We calculated the densities of states near the Fermi level of 18 crystals that contain silicon with PW91 as implemented in VASP, and the table that follows reports the values obtained. As a preliminary step, the crystal structures had been relaxed with PBEsol, and these structures were then used unchanged. The mean atomic mass listed for each crystal follows from its formula alone and does not come from the calculations.

| crystal | mean atomic mass (u) | DOS within 0.2 eV of the Fermi level (states/eV per atom) |
|---|---|---|
| Si4C (Imma) | 25 | 0.13 |
| WSiGe (I4mm) | 95 | 0.15 |
| LiSi (Immm) | 18 | 0.19 |
| HfSi (Pnma) | 103 | 0.22 |
| PdPtSiGe (Pmn2_1) | 101 | 0.26 |
| HfTiSi2 (Pmn2_1) | 71 | 0.27 |
| CoNi3Si3Ge (Pm) | 49 | 0.28 |
| Zr2Ti2Si3Ge (Pm) | 54 | 0.29 |
| ZrTiSi2 (Pmn2_1) | 49 | 0.29 |
| CoSi2 (fluorite) | 38 | 0.34 |
| NiRuSi4 (P4/mmm) | 45 | 0.35 |
| TiSiGe (F222) | 50 | 0.37 |
| NbSi2 (P6_222) | 50 | 0.39 |
| SiPbSb2 (R3m) | 120 | 0.41 |
| SiPbBi2 (R3m) | 163 | 0.42 |
| TiTaSi4 (Amm2) | 57 | 0.43 |
| PdSiGe (P4/nmm) | 69 | 0.48 |
| TiSi (Cmmm) | 38 | 0.57 |

No evident connection between the density of states near the Fermi level and the mean atomic mass can be read from the table. The density of states near the Fermi level of TiSi, 0.57 states/eV per atom, is the highest in the set, whereas that of Si4C, 0.13 states/eV per atom, is the lowest.